For 6 crystals of space group Pm-3m, bulk modulus, density and mean nearest-neighbour distance were computed at the PBEsol+D3 level with SIESTA, as listed below. The column of mean atomic mass was taken from the formulas, not computed.

| crystal | bulk modulus (GPa) | mean atomic mass (u) | density (g/cm³) | mean nearest-neighbour distance (Å) |
|---|---|---|---|---|
| K3NaH4 | 15.7 | 18.04 | 1.512 | 2.71 |
| KNa3H4 | 19.5 | 14.01 | 1.470 | 2.51 |
| Rb4ClF3 | 26.0 | 54.29 | 3.474 | 2.96 |
| Ca3SnO | 63.8 | 50.99 | 3.961 | 2.57 |
| Ca3GeO | 67.7 | 41.77 | 3.457 | 2.52 |
| Mg4SeO3 | 108.8 | 28.02 | 3.712 | 2.32 |

As a rule, the entries with higher bulk moduli also show higher densities. The trend breaks for KNa3H4 and K3NaH4. Although the bulk modulus of KNa3H4 is higher, at 19.5 GPa against 15.7 GPa, its density of 1.470 g/cm³ is lower than the 1.512 g/cm³ of K3NaH4.

Mg4SeO3 has the highest bulk modulus in the table, 108.8 GPa, and K3NaH4 the lowest, 15.7 GPa. The 3 crystals that contain oxygen have a mean bulk modulus of 80.1 GPa, the others one of 20.4 GPa.